We calculated the bulk modulus, mean nearest-neighbour distance and shear modulus of 10 crystals of space group Pmmm. The calculations used PBE and were run in the unnamed plane-wave code.

| crystal | bulk modulus (GPa) | mean nearest-neighbour distance (Å) | shear modulus (GPa) |
|---|---|---|---|
| Zn2NiPd | 143.7 | 2.5762 | 58.0 |
| VCoSi2 | 188.3 | 2.4864 | 33.2 |
| TaZnB4 | 237.3 | 1.9914 | 124.4 |
| Al3CoRu2 | 194.2 | 2.5432 | 107.8 |
| Mn2AlGa | 131.2 | 2.6313 | 76.4 |
| Ti4Al3Ga | 114.8 | 2.8167 | 69.8 |
| TaAlB4 | 243.5 | 1.9607 | 137.5 |
| Zn4Ni2PdPt | 150.9 | 2.5850 | 59.1 |
| BaSrGa4 | 38.7 | 2.8691 | 27.8 |
| Zr2TaNbSi4 | 140.6 | 2.6473 | 64.2 |

The mean nearest-neighbour distance and the bulk modulus tend to move in opposite directions. A larger mean nearest-neighbour distance usually comes with a lower bulk modulus. An exception to the trend: Al3CoRu2 has a larger mean nearest-neighbour distance than VCoSi2 (2.5432 Å against 2.4864 Å), but a higher bulk modulus (194.2 GPa against 188.3 GPa).